**Calculated substitution energy, change in volume per atom and distance to the site's neighbours of manganese-doped crystals**

The following table gives calculated substitution energy, change in volume per atom and distance to the site's neighbours for 12 manganese-doped crystals. The calculations used PET-OMat-S as implemented in UPET 0.3.1.

| crystal | crystal structure | defect | substitution energy (eV) | change in volume (%) | mean distance to neighbours (Å) |
|---|---|---|---|---|---|
| HfTa2C3 | P-3m1 | Mn-doped, cell of 24 atoms | 2.396 | -1.480 | 2.20 |
| RuReB4 | P-6m2 | Mn-doped, cell of 24 atoms | -0.013 | -1.427 | 2.18 |
| Ti | fcc | Mn-doped, cell of 27 atoms | 0.466 | -1.330 | 2.88 |
| TaRuSb | half-Heusler | Mn-doped, cell of 24 atoms | 0.523 | -0.982 | 2.61 |
| VFeN2 | P-4m2 | Mn-doped, cell of 32 atoms | 0.923 | -0.885 | 1.87 |
| W | bcc | Mn-doped, cell of 32 atoms | 0.615 | -0.807 | 2.74 |
| WMoN2 | P6_3/mmc | Mn-doped, cell of 32 atoms | -0.442 | -0.773 | 2.21 |
| WMo2 | C2/m | Mn-doped, cell of 36 atoms | 0.567 | -0.701 | 2.72 |
| VAlFe2 | Heusler | Mn-doped, cell of 32 atoms | 0.214 | 0.278 | 2.47 |
| Cu | fcc | Mn-doped, cell of 27 atoms | 0.382 | 0.823 | 2.57 |
| CoNiSi4 | P4/mmm | Mn-doped, cell of 24 atoms | 1.050 | 0.877 | 2.32 |
| Al6Co5Ru | P4/mmm | Mn-doped, cell of 24 atoms | 0.911 | 0.909 | 2.53 |

No consistent trend connects the distance to the site's neighbours with the substitution energy in this table. The substitution energy ranges from -0.442 eV for Mn-doped WMoN2 to 2.396 eV for Mn-doped HfTa2C3.

The energies listed apply to neutral defects, taking the pure elements as the source and sink of exchanged atoms.